Table of distance to the site's neighbours, maximum atomic spin moment and change in volume per atom for point defects in crystals that contain zinc

Here you will find 6 point defects in crystals that contain zinc, each with its distance to the site's neighbours, maximum atomic spin moment and change in volume per atom as calculated in the unnamed code at the PBEsol level.

| crystal | crystal structure | defect | mean distance to neighbours (Å) | max. spin moment of an atom (μB) | change in volume (%) |
|---|---|---|---|---|---|
| MgZn4Cd3O8 | Cm | 12.5% Cu | 1.9884 | 0.6 | -0.362 |
| MgZn2O3 | Pmm2 | 6.25% Ag | 2.1979 | 0.3 | 1.131 |
| Cu2ZnSnS4 | I-42m | Mn-doped, cell of 32 atoms | 2.2501 | 3.2 | -2.294 |
| ZnS | wurtzite | Rh-doped, cell of 36 atoms | 2.3365 | 1.5 | 0.129 |
| Zn2AlCuS4 | I-42m | Ge-doped, cell of 40 atoms | 2.4134 | 0.2 | 1.039 |
| ZnTe | wurtzite | 5.56% Fe | 2.5817 | 3.1 | -0.228 |

Of all the crystals listed, Mn-doped Cu2ZnSnS4 comes out with the largest maximum atomic spin moment (3.2 μB), while Ge-doped Zn2AlCuS4 has the smallest (0.2 μB). Crystals with a larger maximum atomic spin moment mostly have a smaller change in volume per atom. MgZn2O3 with 6.25% Ag does not fit this tendency. Its maximum atomic spin moment is larger than that of Ge-doped Zn2AlCuS4 (0.3 μB against 0.2 μB), yet its change in volume per atom is larger (1.131 % against 1.039 %).